Here we give the minimum direct gap, volume per atom and effective electron mass of 6 crystals that contain platinum. The values come from LAK calculations in VASP.

```
crystal,minimum direct gap (eV),volume per atom (Å³),electron mass (mₑ)
HfPtSi (half-Heusler),2.682,18.901,1.135
SrPt2PbO6 (P-6m2),1.859,14.582,0.760
K2PtBr4 (P4/mmm),1.699,33.566,0.654
CsPt2S3 (R-3m),1.537,26.694,0.530
CsPt2Se3 (R-3m),1.275,29.841,0.405
CsPt2Te3 (R-3m),0.815,35.200,0.285
```

Sorted by minimum direct gap, the crystals stand in exactly the same order as sorted by effective electron mass. There is no exception. The effective electron mass ranges from 0.285 mₑ for CsPt2Te3 to 1.135 mₑ for HfPtSi.